**Calculated minimum direct gap and electron affinity of films with (001) faces**

Below are 12 films with (001) faces with their minimum direct gap and electron affinity. All values are calculated, with HSE06@PBE in GPAW 26.7.0. The crystal structures come from an earlier relaxation with PBEsol.

```
crystal          crystal structure                     film  minimum direct gap (eV)  electron affinity (eV)
LiAgF4(001)                 P2_1/c                   12.1 Å                    2.681                   7.548
GeSnO4(001)                 P2_1/c                    4.9 Å                    2.608                   6.165
Na2CdSnS4(001)               I-42m                    9.9 Å                    1.282                   5.513
MgSn2O5(001)                  Cmcm                   15.3 Å                    2.759                   5.221
AlGaO3(001)                   C2/m                    5.6 Å                    3.911                   4.104
Hf3Ge2O10(001)                   –   8 Å, Ge at the surface                    4.331                   3.987
SiO2(001)                        –    9 Å, O at the surface                    5.579                   3.935
Li2PtF6(001)              P4_2/mnm                   13.7 Å                    4.630                   3.910
TaNO(001)                     C2/m                   12.8 Å                    3.058                   3.894
Te3Se2O10(001)                   –   9 Å, Se at the surface                    4.019                   3.389
Ca3Mg2Cl10(001)                  –  10 Å, Mg at the surface                    6.420                   2.132
MgZr2O5(001)                  Cmcm                    5.2 Å                    5.342                   1.622
```

The minimum direct gap ranges from 1.282 eV for Na2CdSnS4(001) to 6.420 eV for Ca3Mg2Cl10(001). As a rule, the electron affinity falls as the minimum direct gap rises in this table, though not in every case.

The tendency does not hold for Hf3Ge2O10(001) and TaNO(001). The minimum direct gap of Hf3Ge2O10(001) is larger (4.331 eV against 3.058 eV), but its electron affinity (3.987 eV) is larger than that of TaNO(001) (3.894 eV). Separating out the 3 crystals that contain tin gives a mean minimum direct gap of 2.216 eV for them and 4.441 eV for the rest.